**Crystals of space group P3m1: bulk modulus and minimum optical phonon frequency**

This brief covers 19 crystals of space group P3m1. Their bulk modulus and minimum optical phonon frequency were calculated with PBE, run in VASP.

```
crystal     bulk modulus (GPa)  min. optical phonon at Γ (cm⁻¹)
CsAu3PCl                    11                            15.69
CdHg2Te2S                   39                            18.43
Cd2Hg2TeS3                  45                            20.74
Mg4Te2SeS                   40                            31.67
ZnCd2S3                     57                            38.23
LaLuSO2                     39                            44.09
Mg3Se2S                     48                            49.57
Al2InAsP2                   69                            54.75
Si5Ge                       84                            59.94
LaYS3                       61                            78.19
TiAlCu                     105                            82.68
Al2GaAsN2                  106                            83.49
ZnCo3Si5                   154                            88.92
YGaO3                       70                            90.23
Si7GeC8                    208                            97.95
Ga3AlN4                    177                           108.56
ZrWGe                      143                           126.88
AlGaB2N4                   235                           134.69
Al2GaN3                    186                           145.54
```

Of all the entries, Al2GaN3 has the highest minimum optical phonon frequency, at 145.54 cm⁻¹. The lowest minimum optical phonon frequency, 15.69 cm⁻¹, is found for CsAu3PCl. Where the minimum optical phonon frequency is higher, the bulk modulus is mostly higher too. For LaLuSO2 and Cd2Hg2TeS3 the order is different: LaLuSO2 has the higher minimum optical phonon frequency (44.09 cm⁻¹ versus 20.74 cm⁻¹), while its bulk modulus (39 GPa) is lower than that of Cd2Hg2TeS3 (45 GPa). Crystals that contain nitrogen (4 in the table) average 118.07 cm⁻¹ in minimum optical phonon frequency, and the rest 59.86 cm⁻¹.